The table below lists the minimum direct gap and energy above the bulk of 11 single layers, all calculated with PBE+D3(BJ) in GPAW.

| crystal | minimum direct gap (eV) | energy above the bulk (J/m²) |
|---|---|---|
| BiSbBr6 | 2.678 | 0.17 |
| YInTe2Cl2 | 1.828 | 0.21 |
| ScVAs2Br2 | 0.685 | 0.41 |
| HfBrN | 2.134 | 0.25 |
| Pt4TeSe4S3 | 0.737 | 0.72 |
| MgZnI4 | 2.364 | 0.23 |
| SbP | 0.570 | 0.69 |
| Pt2SnSe5S | 1.278 | 0.50 |
| W2Mo2TeSe7 | 1.467 | 0.56 |
| Ti2BrN2F | 0.624 | 0.33 |
| ZnCdP2S6 | 2.538 | 0.30 |

A larger minimum direct gap mostly goes with a lower energy above the bulk in this table, although the trend is not strict. W2Mo2TeSe7 goes against this: its minimum direct gap is larger than that of Ti2BrN2F (1.467 eV against 0.624 eV), yet its energy above the bulk is higher (0.56 J/m² against 0.33 J/m²). ZnCdP2S6 and YInTe2Cl2 also go against the trend: ZnCdP2S6 has the larger minimum direct gap (2.538 eV against 1.828 eV), yet its energy above the bulk of 0.30 J/m² is higher than the 0.21 J/m² of YInTe2Cl2.